The table lists the band gaps of 20 crystals of space group R3 that contain oxygen, calculated with r2SCAN in VASP. The geometries are those obtained from an earlier relaxation with PBEsol. No calculation is required for the mean atomic mass, which is fixed by the formula. It is not shown by calculations of this type that all of these crystals can be made. Some have so far only been described on paper.

| crystal | band gap (eV) | mean atomic mass (u) |
|---|---|---|
| TiCo2BiO6 | 0.00 | 47.1 |
| NbV2MoO6 | 0.00 | 38.7 |
| ZrTi2MnO6 | 0.00 | 33.8 |
| Y2ScAlO6 | 5.21 | 34.6 |
| HfZn2GeO6 | 3.77 | 47.8 |
| Ga3InO6 | 2.83 | 42.0 |
| Mg2TiSiO6 | 3.90 | 22.1 |
| LaInNi2O6 | 0.00 | 46.7 |
| Li4TaNb2BiO12 | 2.34 | 39.8 |
| TiRu2BiO6 | 0.00 | 55.5 |
| TiZnBi2O6 | 3.03 | 62.7 |
| LiHf2InO6 | 4.77 | 57.5 |
| LiAlSn2O6 | 3.18 | 36.7 |
| AlGa3O6 | 4.13 | 33.2 |
| TaNbAg2O6 | 1.95 | 58.6 |
| Gd2AlGaO6 | 4.44 | 50.7 |
| Ga2InBiO6 | 2.11 | 55.9 |
| Li2IrReO6 | 0.27 | 48.8 |
| HfTi2MnO6 | 0.00 | 42.5 |
| InNi2BiO6 | 0.00 | 53.7 |

In this table, the band gap does not follow the mean atomic mass in any clear way. ZrTi2MnO6 and AlGa3O6 have nearly the same mean atomic mass (33.8 u and 33.2 u), but clearly different values of the band gap (0.00 eV and 4.13 eV). When the table is divided into the 4 crystals that contain aluminium and the rest, mean values of the band gap of 4.24 eV and 1.56 eV are found.